**Lattice parameter b, formation energy and lattice parameter a of crystals of space group Immm that contain sulfur**

The table lists lattice parameter b, formation energy and lattice parameter a for 7 crystals of space group Immm that contain sulfur, calculated with PBE in CP2K.

\begin{tabular}{lrrr}
\hline
crystal & b (Å) & formation energy (eV/atom) & a (Å) \\
\hline
Hf2SN2 & 4.115 & -1.845 & 3.509 \\
Pb7Se5S2 & 6.156 & -0.564 & 4.350 \\
SnBi2S3 & 5.896 & -0.204 & 4.617 \\
La3SeS2 & 5.978 & -2.092 & 4.215 \\
La2ScS3 & 5.747 & -2.020 & 3.962 \\
Cd7Se5S2 & 5.707 & -0.489 & 4.023 \\
SnBi2SeS2 & 6.019 & -0.210 & 4.600 \\
\hline
\end{tabular}

The formation energy is highest for SnBi2S3, at -0.204 eV/atom, and lowest for La3SeS2, at -2.092 eV/atom. Where the lattice parameter a is larger, the formation energy is mostly higher as well. Against this tendency, La3SeS2 has a larger lattice parameter a than Hf2SN2 (4.215 Å against 3.509 Å) and still a lower formation energy (-2.092 eV/atom against -1.845 eV/atom).